### Calculated band gap and Debye temperature for crystals that contain tin

The band gap and Debye temperature in this table come from PBE calculations in GPAW and cover 9 crystals that contain tin.

| crystal | band gap (eV) | elastic Debye temperature (K) |
|---|---|---|
| SrTi2SnO6 (Fm-3m) | 1.5 | 608.0 |
| Si7Sn (P-4m2) | 0.3 | 500.0 |
| Si2Sn (Imm2) | 0.3 | 379.8 |
| SiSn (Imm2) | 0.0 | 281.5 |
| CuRh2Sn (Heusler) | 0.0 | 328.5 |
| LaSn3 (Cu3Au type) | 0.0 | 212.9 |
| GeSn (wurtzite) | 0.0 | 247.2 |
| Si3Sn (P3m1) | 0.0 | 403.5 |
| SiGe3Sn2 (Cm) | 0.0 | 292.5 |

Debye temperature ranges from 212.9 K for LaSn3 up to 608.0 K for SrTi2SnO6. Sorting by band gap puts the crystals roughly, but not exactly, in order of rising Debye temperature. Si2Sn does not fit the trend. Compared with Si3Sn, its band gap is larger (0.3 eV against 0.0 eV), while its Debye temperature is lower (379.8 K against 403.5 K).